Comparing crystals that contain zinc by Fermi velocity, band gap and mean nearest-neighbour distance

Below are 13 crystals that contain zinc with their Fermi velocity, band gap and mean nearest-neighbour distance, as calculated in GPAW 26.7.0 with r2SCAN.

```
crystal               mean Fermi velocity (×10⁵ m/s)  band gap (eV)  mean nearest-neighbour distance (Å)
HfZn3 (Cu3Au type)                               5.2            0.0                                2.831
ZnAl (Fd-3m)                                    13.6            0.0                                2.740
Zn2Sn (antifluorite)                            11.8            0.0                                2.749
ZnCd2Ge (F-43m)                                 10.5            0.0                                2.951
NbZn3 (Cu3Au type)                               5.7            0.0                                2.760
BaZn (CsCl type)                                 6.4            0.0                                3.547
ZnAl2 (P-3m1)                                   13.4            0.0                                2.793
V3Zn (Cu3Au type)                                3.3            0.0                                2.674
ZnPt (P4/mmm)                                   11.8            0.0                                2.667
ScZn2Au (Heusler)                                6.8            0.0                                2.759
ZrZn (CsCl type)                                 3.5            0.0                                2.877
ZnCo2Ge (Heusler)                                5.0            0.0                                2.463
ZnGa2 (fluorite)                                13.4            0.0                                2.596
```

The mean nearest-neighbour distance and the Fermi velocity show no obvious trend against each other in this set. Compare ZnAl and ScZn2Au. Their mean nearest-neighbour distances are close, 2.740 Å and 2.759 Å, while their Fermi velocities are clearly apart, 13.6 ×10⁵ m/s and 6.8 ×10⁵ m/s.